Band gap on the k-point mesh and net spin moment per atom for a set of crystals that contain oxygen

This table gives calculated band gap on the k-point mesh and net spin moment per atom for 18 crystals that contain oxygen. The method is r2SCAN, and the calculations were done in VASP. The crystal structures were relaxed beforehand with PBE+U. Gaps under 0.1 eV are given as zero.

| crystal | structure | gap on the k-point mesh (eV) | net moment per atom (μB) |
|---|---|---|---|
| Sr3CrCuO6 | C2/c | 0.00 | 0.00 |
| Na2LiCr4O8 | Pmmn | 0.00 | 0.73 |
| NaV4O8 | C2/m | 0.00 | 0.08 |
| V3NiP4O16 | Pm | 0.00 | 0.04 |
| Mg2ZnFe9O16 | C222 | 0.00 | 0.15 |
| VFeO2F2 | Pmc2_1 | 0.00 | 0.50 |
| V4Mn3AgO12 | C2/m | 0.00 | 0.90 |
| Ca2Cr2BO7 | P-42_1m | 0.18 | 0.42 |
| La5CoOs3O16 | P-1 | 0.64 | 0.00 |
| FeReO5 | P4/n | 0.81 | 0.00 |
| SrCrFeO4 | Cmc2_1 | 0.84 | 0.00 |
| Rb2FeSi2O6 | C222_1 | 1.02 | 0.36 |
| Sr2NiP2O8 | C2/m | 1.26 | 0.00 |
| Rb2FeAs2O7 | Cc | 1.36 | 0.00 |
| Rb2InFeO4 | P2_1/m | 1.78 | 0.00 |
| K2CoTe2O6 | C2/m | 1.83 | 0.00 |
| KFeW2O8 | P-3m1 | 2.16 | 0.00 |
| Cs2VAgO4 | Cmc2_1 | 3.03 | 0.00 |

Where the band gap on the k-point mesh is larger, the net spin moment per atom is mostly smaller. Not every crystal fits. Rb2FeSi2O6 has the larger band gap on the k-point mesh (1.02 eV, against 0.00 eV for Sr3CrCuO6) but the larger net spin moment per atom (0.36 μB, against 0.00 μB). Likewise, Ca2Cr2BO7 has a larger band gap on the k-point mesh than V3NiP4O16 (0.18 eV against 0.00 eV), while its net spin moment per atom is larger (0.42 μB against 0.04 μB).